For 14 films that contain aluminium, the work function and surface energy were calculated with PBEsol using GPAW, and the results are collected in the following table.

```
crystal          crystal structure    film  work function (eV)  surface energy (J/m²)
LiAlSi(001)                 P4/nmm   6.6 Å                 3.2                   0.41
NaAlSi(100)                 P4/nmm  10.3 Å                 3.6                   0.71
Al2In(11-20)             CdI2 type   4.5 Å                 4.2                   0.75
Al3CuAg(11-20)                P3m1   6.3 Å                 4.5                   0.99
AlGaAu(110)           half-Heusler   4.3 Å                 4.5                   1.05
Al2Pt(111)            antifluorite   3.4 Å                 4.2                   1.25
Al3NiCuPt(110)                P4mm   8.4 Å                 4.7                   1.31
AlPd(110)                CsCl type  10.8 Å                 4.8                   1.38
MgAl2Cu(001)                  Cmcm  14.2 Å                 4.3                   1.54
YAlSi(110)                    Cmcm  11.1 Å                 4.1                   1.59
AlNi2Cu(110)                  Pmm2   6.2 Å                 4.9                   1.68
Al4CuIr(100)                  I422   6.0 Å                 4.3                   1.73
AlNi(110)                CsCl type  12.1 Å                 4.9                   1.82
AlIr2Si2(10-10)              P-3m1  10.7 Å                 5.0                   2.08
```

Crystals with a higher surface energy tend to have a larger work function as well, although the relation is not strict. A case that does not fit is that of YAlSi(110) and Al3CuAg(11-20). The surface energy is 1.59 J/m² for YAlSi(110) and 0.99 J/m² for Al3CuAg(11-20), and the work function is 4.1 eV and 4.5 eV, so the crystal with the higher surface energy here has the smaller work function. Of all the entries, LiAlSi(001) shows the lowest surface energy and AlIr2Si2(10-10) the highest, with values of 0.41 J/m² and 2.08 J/m² respectively.